Band gap, ionisation energy and electron affinity of films that contain sulfur

We calculated band gap, ionisation energy and electron affinity for 7 films that contain sulfur with PBEsol+D3(BJ), using GPAW. The table gives the results. The crystal structures were relaxed beforehand with r2SCAN.

| crystal | crystal structure | film | band gap (eV) | ionisation energy (eV) | electron affinity (eV) |
|---|---|---|---|---|---|
| HgS(110) | zinc blende | 16.6 Å | 0.30 | 5.558 | 5.260 |
| MgHg2Te2S(11-20) | P3m1 | 6.7 Å | 1.11 | 5.368 | 4.259 |
| ZnCdSeS(010) | Pmc2_1 | 21.1 Å | 1.16 | 5.638 | 4.477 |
| CdHgSeS(11-20) | P3m1 | 8.5 Å | 1.23 | 5.781 | 4.549 |
| Ga2SeS(110) | Pmn2_1 | 10.4 Å | 1.42 | 5.580 | 4.160 |
| MgHg2S3(11-20) | P3m1 | 6.2 Å | 1.45 | 5.803 | 4.356 |
| Zn3SeS2(11-20) | P3m1 | 7.7 Å | 2.22 | 5.936 | 3.718 |

The band gap and the ionisation energy largely follow each other: a larger band gap usually comes with a higher ionisation energy. The trend does not hold for MgHg2Te2S(11-20) and HgS(110). With 1.11 eV against 0.30 eV, the band gap of MgHg2Te2S(11-20) is larger, while its ionisation energy, 5.368 eV against 5.558 eV, is lower. Zn3SeS2(11-20) has the highest ionisation energy in the table, 5.936 eV. The lowest ionisation energy, 5.368 eV, belongs to MgHg2Te2S(11-20). Of the crystals listed, 4 contain selenium. Their mean ionisation energy is 5.734 eV, compared with 5.576 eV for the others.